**The density and volume per atom of crystals that contain gallium**

This table gives the density and volume per atom of 15 crystals that contain gallium. The figures were calculated, using PBEsol within VASP. The column of mean atomic masses needs no calculation, since it comes straight from the formula.

```
crystal     structure  density (g/cm³)  mean atomic mass (u)  volume per atom (Å³)
Ga2FeAu        P4/mmm           11.645                  98.1                 13.98
Ga6CoIr        Pmn2_1            8.555                  83.7                 16.24
AlGaFe2Co4     P4/mmm            8.271                  55.5                 11.15
GaCd             Pnma            7.419                  91.1                 20.38
NaGa2TlTe4       I422            6.392                 109.7                 28.48
GaInTlSb3        Imm2            6.289                 125.7                 33.19
GaInTe3      P6_3/mmc            5.987                 113.5                 31.47
Ga4SbN3          Amm2            5.892                  55.3                 15.59
AlGa7Sb8         Pmm2            5.397                  93.1                 28.64
Ga2In4As5P       P3m1            5.362                  83.7                 25.92
Ga2Se3         P6_122            5.080                  75.3                 24.60
YScGa2N4         P3m1            5.015                  41.2                 13.63
Sc4GaN5        I4/mmm            4.866                  32.0                 10.91
Ga2O3            C2/c            4.787                  37.5                 13.01
V3Ga3N8            Pm            4.516                  33.9                 12.45
```

There is a tendency, rather than a strict rule, for a higher mean atomic mass to accompany a larger volume per atom. The trend does not hold for Ga2FeAu and Ga2Se3. Although the mean atomic mass of Ga2FeAu is higher (98.1 u against 75.3 u), its volume per atom of 13.98 Å³ is smaller than the 24.60 Å³ of Ga2Se3. Compare also AlGaFe2Co4 with YScGa2N4. Of the two, AlGaFe2Co4 has the higher mean atomic mass, 55.5 u as opposed to 41.2 u, and yet the smaller volume per atom, 11.15 Å³ as opposed to 13.63 Å³. Averaged over the 3 crystals that contain indium, the volume per atom is 30.19 Å³. For the remaining crystals it is 17.42 Å³. The volume per atom ranges from 10.91 Å³ for Sc4GaN5 up to 33.19 Å³ for GaInTlSb3.